Computed change in volume per atom and distance to the site's neighbours of point defects in crystals that contain arsenic

The table lists the change in volume per atom and distance to the site's neighbours of 14 point defects in crystals that contain arsenic, all calculated with PBEsol in VASP 6.6.1.

```
crystal,crystal structure,defect,change in volume (%),mean distance to neighbours (Å)
Al5InAs6,Cm,20% Zn,-0.71,2.448
Cd2AsCl,R3m,"25% S, +2.4% biaxial strain in the (0001) plane",-0.39,2.614
GaTlAsP,Pmm2,"12.5% C, −0.75% biaxial strain in the (001) plane",-1.70,2.146
Ga3In2SbAs4,R3m,16.7% Cd,-0.37,2.590
MoAs2,C2/m,16.7% Ta,1.18,2.806
MoAs,I4_1md,"25% P, +0.5% biaxial strain in the (001) plane",-1.99,2.497
InAs,I-4m2,"6.25% Cd, −3% biaxial strain in the (001) plane",-0.13,2.594
AlIn5As2P4,P3m1,"Sn-doped, cell of 48 atoms",0.85,2.724
NaZnAs,P4/nmm,"12.5% Te, +2.25% biaxial strain in the (001) plane",1.01,2.833
Ca4BiAs,I4mm,"Si-doped, cell of 30 atoms",-0.07,3.151
CdAs2,I4_122,"6.25% Ge, +1% biaxial strain in the (001) plane",-0.03,2.556
AlBAs2,P-4m2,16.7% Si,-1.10,2.352
SrCaAsI,Pmm2,"12.5% Ag, +1% biaxial strain in the (001) plane",-0.78,2.447
Nb2AsC,P6_3/mmc,25% N,-0.41,2.184
```

Sorting the table by change in volume per atom shows the distance to the site's neighbours increasing for the most part. A departure from this is found for Nb2AsC with 25% N and MoAs with 25% P. Although the change in volume per atom of Nb2AsC with 25% N is larger (-0.41 % versus -1.99 %), its distance to the site's neighbours is smaller (2.184 Å versus 2.497 Å). Of the crystals in the table, Si-doped Ca4BiAs has the largest distance to the site's neighbours, at 3.151 Å, and GaTlAsP with 12.5% C the smallest, at 2.146 Å.